The table below lists the calculated density of states near the Fermi level and Fermi velocity of 12 crystals of space group P2/m, obtained with r2SCAN in VASP. The geometries were taken from an earlier relaxation carried out with PBEsol. The mean atomic mass in the table requires no calculation, since it follows from the formula.

```
crystal   DOS within 0.2 eV of the Fermi level (states/eV per atom)  mean Fermi velocity (×10⁵ m/s)  mean atomic mass (u)
Al2NiCu                                                        0.34                            7.11                    44
Al2CuAg                                                        0.30                            9.06                    56
FeCo2Ni                                                        0.71                            3.53                    58
Al2CuPt                                                        0.30                            7.88                    78
CoNiRu2                                                        1.13                            3.92                    80
TiNbMo2                                                        1.06                            4.18                    83
CoNi2Pt                                                        0.86                            3.26                    93
NbWMo2                                                         0.42                            7.96                   117
WMo3                                                           0.52                            7.74                   118
FeNiPtIr                                                       0.66                            4.28                   125
Ta3Mo                                                          1.00                            4.82                   160
W3Mo                                                           0.43                            7.95                   162
```

Broadly, crystals with a higher Fermi velocity tend to have a lower density of states near the Fermi level. CoNiRu2 does not fit this tendency: its Fermi velocity is higher than that of CoNi2Pt (3.92 ×10⁵ m/s against 3.26 ×10⁵ m/s), yet its density of states near the Fermi level is higher (1.13 states/eV per atom against 0.86 states/eV per atom).